### A look at the mean nearest-neighbour distance and band gap of films that contain carbon

I ran WC calculations in SIESTA 5.4.2 for 7 films that contain carbon, and the table collects the resulting mean nearest-neighbour distance and band gap.

```
crystal         crystal structure   film  mean nearest-neighbour distance (Å)  band gap (eV)
CdCN2(110)                  I-42d  3.4 Å                                1.457          2.755
Si3C(11-20)                   R3m  6.6 Å                                2.001          0.000
Si7C(11-20)                  P3m1  9.1 Å                                2.169          0.437
CO2(001)                 P4_12_12  7.1 Å                                1.334          5.115
PbCO3(010)                   Pnma  7.7 Å                                1.534          3.330
Si2GeC(11-20)                P3m1  5.1 Å                                2.008          0.000
ZnSnTeC(11-20)                R3m  3.8 Å                                2.158          1.308
```

Averaging the band gap gives 0.146 eV for the 3 crystals that contain silicon and 3.127 eV for all the others. Crystals with a larger band gap mostly turn out to have a smaller mean nearest-neighbour distance. ZnSnTeC(11-20) and Si3C(11-20) break the pattern. With 1.308 eV, ZnSnTeC(11-20) has the larger band gap (against 0.000 eV for Si3C(11-20)), while its mean nearest-neighbour distance of 2.158 Å is larger than the 2.001 Å of Si3C(11-20).